**How crystals that contain lead compare in volume per atom and density of states at the Fermi level**

For 7 crystals that contain lead, we calculated the volume per atom and density of states at the Fermi level. The calculations used PBEsol and were carried out in the unnamed code. No calculation was needed for the mean atomic mass. The chemical formula fixes it.

\begin{tabular}{lrrr}
\hline
crystal & volume per atom (Å³) & mean atomic mass (u) & DOS at the Fermi level (states/eV per atom) \\
\hline
RuPbO3 (cubic perovskite) & 12.13 & 71.25 & 0.610 \\
SnPb3 (C2/m) & 29.20 & 185.08 & 0.516 \\
In9Pb (C2) & 26.16 & 124.06 & 0.432 \\
ZrNbPb2O6 (Pmm2) & 13.87 & 69.45 & 0.269 \\
SiGe2Pb (P3m1) & 26.06 & 95.14 & 0.148 \\
CdPbO2 (P4/mmm) & 15.23 & 87.90 & 0.097 \\
Si3Ge5Pb2 (I-4m2) & 24.89 & 86.18 & 0.068 \\
\hline
\end{tabular}

There is no clear link between the density of states at the Fermi level and the mean atomic mass in these crystals. RuPbO3 has the highest density of states at the Fermi level in the table. The lowest belongs to Si3Ge5Pb2.